This table holds calculated values of the volume per atom and formation energy for 15 crystals of space group Pmc2_1. All calculations used PBE+U and were run in VASP 6.6.1. Keep in mind that a calculation like this cannot tell whether each of these crystals can be made, and some are known only on paper.

```
crystal     volume per atom (Å³)  formation energy (eV/atom)
LaSmCr2O6                  12.03                      -3.183
KVF5                       15.90                      -3.155
CaCr2CdO6                  10.93                      -2.165
RbVF5                      17.09                      -3.165
CsYV2O7                    13.94                      -2.754
RbKCr2F10                  16.26                      -2.885
LaLuCr2O6                  11.65                      -3.203
Mg3VB2O8                    9.86                      -2.933
CaTmMn2O6                  11.09                      -2.807
MnTl5F9                    20.19                      -2.254
CsPrV2O7                   14.39                      -2.723
TiAl2Ni3O8                 10.53                      -2.409
CsVF5                      18.90                      -3.182
NdTbCo2O6                  11.35                      -2.601
HfMn3B2O8                  11.26                      -2.760
```

Of all entries, CaCr2CdO6 has the highest formation energy (-2.165 eV/atom), while LaLuCr2O6 has the lowest (-3.203 eV/atom). For these crystals, knowing the volume per atom tells you little about the formation energy. For KVF5 -3.155 eV/atom, RbVF5 -3.165 eV/atom, CsVF5 -3.182 eV/atom, where one element moves down a group, the formation energy falls at every step.